# Tin-doped crystals: computed substitution energy and change in volume per atom

For 8 tin-doped crystals we compute the substitution energy and change in volume per atom with HSE06 in VASP. The table gives the values.

```
crystal   crystal structure                      defect  substitution energy (eV)  change in volume (%)
SiC                     R3m  Sn-doped, cell of 40 atoms                     3.319                   2.4
ZnS                  P6_3mc  Sn-doped, cell of 32 atoms                     2.756                   3.5
B                      R-3m  Sn-doped, cell of 48 atoms                     8.135                   5.2
SiS2                  I-42d  Sn-doped, cell of 48 atoms                     1.055                   1.8
MgSe            zinc blende  Sn-doped, cell of 54 atoms                     3.059                   1.5
GeTe                    R3m  Sn-doped, cell of 54 atoms                    -0.278                   0.7
BaSi2                P4_332  Sn-doped, cell of 48 atoms                     0.060                   1.3
AlCdAsSe                R3m  Sn-doped, cell of 28 atoms                     2.070                   2.9
```

Sn-doped B gives the largest change in volume per atom, 5.2 %. At the other end, Sn-doped GeTe gives 0.7 %. The change in volume per atom and the substitution energy tend to move together: where the change in volume per atom is larger, the substitution energy is usually higher too. A case that does not fit is the comparison of Sn-doped ZnS (change in volume per atom 3.5 %, substitution energy 2.756 eV) with Sn-doped SiC (change in volume per atom 2.4 %, substitution energy 3.319 eV), where the larger change in volume per atom is accompanied by a lower substitution energy. We treat all defects as neutral and compute their energies for atoms exchanged with the pure elements.